Below are 9 sheets that contain chlorine. The energy above the bulk, minimum direct gap and mean nearest-neighbour distance in the table come from rev-vdW-DF2 calculations run in Quantum ESPRESSO 7.5.

| crystal | form | energy above the bulk (J/m²) | minimum direct gap (eV) | mean nearest-neighbour distance (Å) |
|---|---|---|---|---|
| CaCl2 | 2 layers | 0.18 | 5.80 | 2.74 |
| MgCl2 | 4 layers | 0.21 | 5.55 | 2.51 |
| CdCl2 | single layer | 0.19 | 3.79 | 2.66 |
| CdSiCl6 | single layer | 0.19 | 3.75 | 2.29 |
| AgPb4ClO4 | 2 layers | 0.49 | 2.62 | 2.30 |
| ZnGeCl6 | single layer | 0.20 | 2.41 | 2.35 |
| ZrNCl | single layer | 0.23 | 2.12 | 2.34 |
| TiPbCl6 | single layer | 0.19 | 2.04 | 2.42 |
| Ge2NCl | single layer | 0.29 | 1.24 | 2.15 |

Ge2NCl sits at the low end with a mean nearest-neighbour distance of 2.15 Å, and CaCl2 at the high end with 2.74 Å. There is a tendency for the mean nearest-neighbour distance to be larger where the minimum direct gap is larger. CdSiCl6 and TiPbCl6 go against this: the minimum direct gap of CdSiCl6 is larger (3.75 eV against 2.04 eV), yet its mean nearest-neighbour distance is smaller (2.29 Å against 2.42 Å).